# The volume per atom, band gap on the k-point mesh and formation energy of crystals of four elements

Calculations with PBE+U in VASP 6.6.1 give the volume per atom, band gap on the k-point mesh and formation energy of the 12 crystals of four elements listed below. Zero stands for any gap under 0.1 eV.

| crystal | structure | volume per atom (Å³) | gap on the k-point mesh (eV) | formation energy (eV/atom) |
|---|---|---|---|---|
| Li20Gd2ErAs6 | Fm-3m | 18.6 | 0.0 | −0.41 |
| MnCoPt2O6 | Cmmm | 11.6 | 0.2 | −1.25 |
| Fe2Ni3GeO8 | P6_3mc | 10.5 | 2.0 | −1.55 |
| Cr3SnPbO9 | Cc | 14.9 | 1.0 | −1.81 |
| Cr2Fe2Sb2O9 | P2_1/c | 13.7 | 2.4 | −1.95 |
| K3Ca2VO6 | Fddd | 14.5 | 2.3 | −2.44 |
| Rb2NiCuF6 | Fm-3m | 14.2 | 0.0 | −2.47 |
| TmCrTeO6 | P-31c | 12.4 | 2.6 | −2.55 |
| Sr3InFeO6 | R-3c | 14.4 | 2.3 | −2.58 |
| Sr6Pr2Fe4O15 | C2 | 16.5 | 3.0 | −2.72 |
| Tb2VFeO6 | P2_1/c | 11.7 | 1.4 | −3.09 |
| ScMnAl2O6 | Pc | 10.1 | 0.7 | −3.12 |

Li20Gd2ErAs6 has the largest volume per atom in the table, 18.6 Å³, and ScMnAl2O6 has the smallest, at 10.1 Å³. No clear connection between the volume per atom and the formation energy appears among these crystals. The volume per atom hardly separates MnCoPt2O6 from Tb2VFeO6 (11.6 Å³ against 11.7 Å³). Their formation energies, −1.25 eV/atom and −3.09 eV/atom, differ clearly.